Results for crystals of 5 elements: density, formation energy and mean nearest-neighbour distance

The density, formation energy and mean nearest-neighbour distance shown here for 10 crystals of 5 elements come from PBE calculations run in CP2K. The column for mean atomic mass is derived from the formula alone.

| crystal | density (g/cm³) | mean atomic mass (u) | formation energy (eV/atom) | mean nearest-neighbour distance (Å) |
|---|---|---|---|---|
| Si4GeSn2PbC4 (Cm) | 5.23 | 56.47 | 0.48 | 2.0732 |
| BaSrWMoO6 (P4mm) | 7.53 | 60.07 | −2.41 | 2.1637 |
| BaSrZrTiO6 (I-4) | 5.53 | 46.00 | −3.20 | 2.1719 |
| TaNbW2S7O (Cm) | 6.56 | 73.50 | −0.86 | 2.2720 |
| HfSiGe3SnP8 (Pm) | 3.83 | 56.50 | 0.07 | 2.3569 |
| Ti4Ni2WMoSi8 (Cm) | 5.88 | 50.83 | −0.42 | 2.3948 |
| Al2GaIn2SbAs4 (Cm) | 4.70 | 77.48 | −0.31 | 2.5444 |
| ZrHfTi2Si2Ge2 (Pm) | 6.95 | 70.86 | −0.74 | 2.5947 |
| Al3In3Sb3As2P (Cm) | 4.61 | 80.96 | −0.22 | 2.6017 |
| GeSnSb2Te3Se2 (Cm) | 5.66 | 108.40 | −0.16 | 2.8060 |

Mean atomic mass and mean nearest-neighbour distance tend to rise together here: a larger mean nearest-neighbour distance mostly comes with a higher mean atomic mass. One exception is Ti4Ni2WMoSi8: its mean nearest-neighbour distance is larger than that of BaSrWMoO6 (2.3948 Å against 2.1637 Å), yet its mean atomic mass is lower (50.83 u against 60.07 u). The largest mean nearest-neighbour distance in the table belongs to GeSnSb2Te3Se2 (2.8060 Å), the smallest to Si4GeSn2PbC4 (2.0732 Å).